How films that contain antimony compare: band gap, electron affinity and ionisation energy

VASP 6.6.1 was used to compute the band gap, electron affinity and ionisation energy of 8 films that contain antimony with rSCAN. The table collects the results. The structures themselves were not relaxed here. That was done before, with PBE.

```json
[
  {"crystal": "BiSb(11-20)", "crystal structure": "R3m", "film": "11.2 Å", "band gap (eV)": 0.248, "electron affinity (eV)": 4.4, "ionisation energy (eV)": 4.636},
  {"crystal": "Sb2Te2Se(010)", "crystal structure": "Pm", "film": "10.5 Å", "band gap (eV)": 0.354, "electron affinity (eV)": 4.7, "ionisation energy (eV)": 5.050},
  {"crystal": "In2BiSb(11-20)", "crystal structure": "–", "film": "7 Å, Bi at the surface", "band gap (eV)": 0.367, "electron affinity (eV)": 4.2, "ionisation energy (eV)": 4.612},
  {"crystal": "Al5Sb2As3(110)", "crystal structure": "–", "film": "10 Å, Sb at the surface", "band gap (eV)": 0.528, "electron affinity (eV)": 4.5, "ionisation energy (eV)": 5.020},
  {"crystal": "AlSb(110)", "crystal structure": "zinc blende", "film": "15.4 Å", "band gap (eV)": 0.812, "electron affinity (eV)": 4.3, "ionisation energy (eV)": 5.109},
  {"crystal": "AlGa2SbAs2(11-20)", "crystal structure": "P3m1", "film": "10.4 Å", "band gap (eV)": 0.976, "electron affinity (eV)": 4.2, "ionisation energy (eV)": 5.152},
  {"crystal": "Al3SbAs2(100)", "crystal structure": "I-4m2", "film": "4.2 Å", "band gap (eV)": 1.681, "electron affinity (eV)": 3.7, "ionisation energy (eV)": 5.405},
  {"crystal": "Li2NbSbO6(11-20)", "crystal structure": "R-3", "film": "10.4 Å", "band gap (eV)": 2.491, "electron affinity (eV)": 5.1, "ionisation energy (eV)": 7.564}
]
```

The ionisation energy and the band gap tend to rise together. Where the ionisation energy is higher, the band gap is usually larger too. BiSb(11-20) and In2BiSb(11-20) go against the trend. The ionisation energy is 4.636 eV for BiSb(11-20) and 4.612 eV for In2BiSb(11-20). But the band gap is 0.248 eV for BiSb(11-20) and 0.367 eV for In2BiSb(11-20), so it is smaller for BiSb(11-20). At the top for band gap stands Li2NbSbO6(11-20), with 2.491 eV. At the bottom stands BiSb(11-20), with 0.248 eV.